# Computed density and mean nearest-neighbour distance for crystals that contain oxygen

The 19 crystals that contain oxygen in the table below were treated with r2SCAN in the unnamed plane-wave code, and their calculated density and mean nearest-neighbour distance are listed. The mean atomic mass is not a calculated quantity but follows directly from the chemical formula.

| crystal | density (g/cm³) | mean atomic mass (u) | mean nearest-neighbour distance (Å) |
|---|---|---|---|
| Sr3V2O7 (I4/mmm) | 5.378 | 40 | 2.082 |
| Si2N2O (Cmc2_1) | 2.803 | 20 | 1.663 |
| CaSO4 (Cmcm) | 2.967 | 23 | 1.624 |
| SrCa5V4O14 (Amm2) | 4.305 | 30 | 2.027 |
| CdO (rock salt) | 8.184 | 64 | 2.353 |
| LaFeO3 (R-3c) | 6.600 | 49 | 2.088 |
| NaIO3 (P6_3) | 3.957 | 40 | 1.912 |
| Mg2Al3GaO8 (Cm) | 4.040 | 23 | 1.869 |
| Li2O (antifluorite) | 2.075 | 10 | 1.980 |
| SrTaO3 (I4/mcm) | 8.043 | 63 | 2.162 |
| NaTaO3 (cubic perovskite) | 6.817 | 50 | 2.136 |
| Ta2O5 (Pmmn) | 7.590 | 63 | 1.902 |
| TiO (P-62m) | 5.170 | 32 | 2.008 |
| ZnO (P6_3mc) | 5.727 | 41 | 1.971 |
| La2CuO4 (I4/mmm) | 6.694 | 58 | 2.211 |
| BaTaO3 (cubic perovskite) | 8.879 | 73 | 2.215 |
| Pb4TeSO10 (Cm) | 7.092 | 72 | 1.894 |
| ScPO4 (I4_1/amd) | 3.693 | 23 | 1.641 |
| ZnCdO2 (Cm) | 6.293 | 52 | 2.021 |

The density and the mean nearest-neighbour distance broadly increase together across the table. The comparison of Ta2O5 with Sr3V2O7 runs counter to this trend. Although Ta2O5 has the higher density of the two (7.590 g/cm³ against 5.378 g/cm³), its mean nearest-neighbour distance is smaller (1.902 Å against 2.082 Å). Of the crystals considered, CdO has the largest mean nearest-neighbour distance, at 2.353 Å, whereas CaSO4, at 1.624 Å, has the smallest.